### Density, Poisson's ratio and mean nearest-neighbour distance calculated for crystals of two elements

The table gives the density, Poisson's ratio and mean nearest-neighbour distance calculated for 12 crystals of two elements. The calculations were performed with VASP at the vdW-DF-cx level.

| crystal | density (g/cm³) | Poisson's ratio | mean nearest-neighbour distance (Å) |
|---|---|---|---|
| FeMo (CsCl type) | 9.60 | 0.39 | 2.5740 |
| NaIn3 (Cu3Au type) | 6.06 | 0.32 | 3.2889 |
| MoSb (CsCl type) | 10.11 | 0.27 | 2.8532 |
| GaN (zinc blende) | 6.08 | 0.26 | 1.9508 |
| LaIn3 (Cu3Au type) | 7.65 | 0.26 | 3.3356 |
| GaSb (zinc blende) | 5.51 | 0.26 | 2.6555 |
| GaAs (zinc blende) | 5.24 | 0.24 | 2.4594 |
| GaP (zinc blende) | 4.13 | 0.24 | 2.3598 |
| LaAl2 (cubic Laves) | 4.84 | 0.23 | 3.0241 |
| VC (rock salt) | 5.91 | 0.22 | 2.0682 |
| SnC7 (P-43m) | 5.19 | 0.21 | 1.7148 |
| BaAl2 (cubic Laves) | 4.25 | 0.21 | 3.1511 |

In most cases, the density is higher where the Poisson's ratio is higher. This tendency does not hold for GaP and SnC7. Although GaP has the higher Poisson's ratio of the two (0.24 against 0.21), its density, 4.13 g/cm³, is lower than that of SnC7, 5.19 g/cm³.